Here we look at 7 crystals that contain zinc. Their minimum direct gaps were calculated in GPAW with r2SCAN, and the table below shows the results. Before these calculations, all structures were relaxed with a different method, r2SCAN+D3(BJ). The mean atomic mass is included for comparison. It follows from the formula rather than from any calculation.

```
crystal	minimum direct gap (eV)	mean atomic mass (u)
ZnIn2S4 (P6_3mc)	0.55	60.47
ZnSe (zinc blende)	1.95	72.18
ZnSe (wurtzite)	2.00	72.18
ZnSe (P4/nmm)	2.09	72.18
ZnSi2H6 (P2_1/c)	3.17	14.18
ZnGe2H6 (P2_1/c)	3.18	24.08
ZnH6C2 (P2_1/c)	4.91	10.61
```

As a rule, though not without exceptions, the crystals whose mean atomic mass is higher are those whose minimum direct gap is smaller. Contrary to this tendency, ZnSe (wurtzite) has a higher mean atomic mass than ZnIn2S4 (72.18 u against 60.47 u), while its minimum direct gap is larger (2.00 eV against 0.55 eV). Grouping the crystals gives the following means for the minimum direct gap: 3.75 eV for the 3 that contain hydrogen, and 1.65 eV for the remainder.